What follows is a table of 13 crystals of space group P3m1 that contain antimony. The bulk modulus, lattice parameter a and shear modulus in it were calculated at the SevenNet-l3i5 level with SevenNet.

```
crystal     bulk modulus (GPa)  a (Å)  shear modulus (GPa)
BaCd2BiSb                28.24   4.96                    7
AlGa2Sb3                 31.33   4.38                   17
AlGaInSb3                34.61   4.50                   15
GaIn2Sb3                 34.69   4.61                   14
GaInSbAs                 42.14   4.39                   19
In3SbAsP                 42.29   4.42                   20
Ga2InSbAs2               44.25   4.28                   21
Ga2SbAs                  44.33   4.22                   22
Al2SbAs                  54.27   4.22                   23
Al3SbAs2                 58.12   4.15                   27
Ga3SbAsP                 60.07   4.10                   28
AlB2SbP2                 84.68   3.54                   57
HfTiSbP                 116.59   3.74                   46
```

- In this set, AlB2SbP2 has the highest shear modulus, 57 GPa, and BaCd2BiSb the lowest, 7 GPa.
- On the whole, lattice parameter a and shear modulus move in opposite directions here. Where the lattice parameter a is larger, the shear modulus is usually lower.
- In3SbAsP and AlGa2Sb3 go against the trend. The lattice parameter a is larger for In3SbAsP (4.42 Å versus 4.38 Å), but the shear modulus of In3SbAsP (20 GPa) is higher than that of AlGa2Sb3 (17 GPa).